Let's look at 8 crystals of space group R-3m. We use MACE with MACE-MPA-0 to calculate their mean nearest-neighbour distance, formation energy and density, and the table sums them up. The mean atomic mass in the table doesn't come from the calculations. We get it straight from the formula.

\begin{tabular}{lrrrr}
\hline
crystal & mean nearest-neighbour distance (Å) & formation energy (eV/atom) & density (g/cm³) & mean atomic mass (u) \\
\hline
Ta3C2 & 2.184 & -0.68 & 14.809 & 113 \\
CoPdPt2Si8 & 2.425 & -0.36 & 6.956 & 65 \\
Ca3P2O8 & 1.729 & -3.03 & 3.336 & 24 \\
NaLaS2 & 2.934 & -1.87 & 3.593 & 57 \\
KBiTe2 & 3.277 & -0.65 & 5.521 & 126 \\
Hg2SeS & 2.835 & -0.01 & 9.142 & 128 \\
HfTiS4 & 2.509 & -1.15 & 5.757 & 59 \\
FeNi4Pt2 & 2.551 & 0.00 & 12.639 & 97 \\
\hline
\end{tabular}

When the density goes up, the formation energy mostly goes up with it. One exception shows up with Ta3C2 and CoPdPt2Si8: Ta3C2 has the higher density (14.809 g/cm³ against 6.956 g/cm³), and still its formation energy is lower, −0.68 eV/atom against −0.36 eV/atom.